### Computed longitudinal speed of sound, estimated Vickers hardness and minimum direct gap across crystals that contain gallium

The table lists longitudinal speed of sound, estimated Vickers hardness and minimum direct gap for 7 crystals that contain gallium. All values were obtained from PBEsol calculations in VASP 6.6.1.

```
crystal             longitudinal speed of sound (km/s)  estimated Vickers hardness (GPa)  minimum direct gap (eV)
AlGa2SbAs2 (Imm2)                                 4.78                              5.53                      0.4
Al3GaSb2As2 (Pmm2)                                4.94                              5.11                      0.5
Ga2InAsP2 (I-4m2)                                 5.18                              6.27                      0.7
GaP (P4_2/mnm)                                    5.60                              5.20                      1.3
Ga3InP4 (P-43m)                                   5.67                              6.91                      1.2
Ga4InP5 (Cm)                                      5.77                              7.21                      1.4
GaN (wurtzite)                                    7.37                             16.34                      1.9
```

The data show a tendency for longitudinal speed of sound to be higher where minimum direct gap is larger. This does not hold for GaP and Ga3InP4: GaP has the larger minimum direct gap (1.3 eV against 1.2 eV), but its longitudinal speed of sound is lower (5.60 km/s against 5.67 km/s).